Exercise: comparing mean nearest-neighbour distance and density across crystals that contain gallium

The table below lists the mean nearest-neighbour distance and density of 9 crystals that contain gallium, all calculated with rev-vdW-DF2 in VASP.

```
crystal	mean nearest-neighbour distance (Å)	density (g/cm³)
GaPbTe (R-3m)	2.739	6.955
GaInTeSe2 (P3m1)	2.738	6.111
ZnGaAgPt (F-43m)	2.726	11.658
GaGe2BiS5 (P3m1)	2.626	5.080
Ga4In2Se9 (C2/m)	2.587	5.703
GaInS2 (I4/mcm)	2.469	4.474
AlGa3Sb2P2 (Cm)	2.448	4.754
Ga2PCl (Pmn2_1)	2.422	3.742
Ga2PN (P4/mmm)	2.382	5.630
```

Looking down the density column, the largest value belongs to ZnGaAgPt (11.658 g/cm³) and the smallest to Ga2PCl (3.742 g/cm³). If we order the crystals by density, the mean nearest-neighbour distance mostly increases along the list as well. Not every pair follows this. Although Ga2PN has a higher density than GaInS2 (5.630 g/cm³ against 4.474 g/cm³), its mean nearest-neighbour distance is smaller (2.382 Å against 2.469 Å).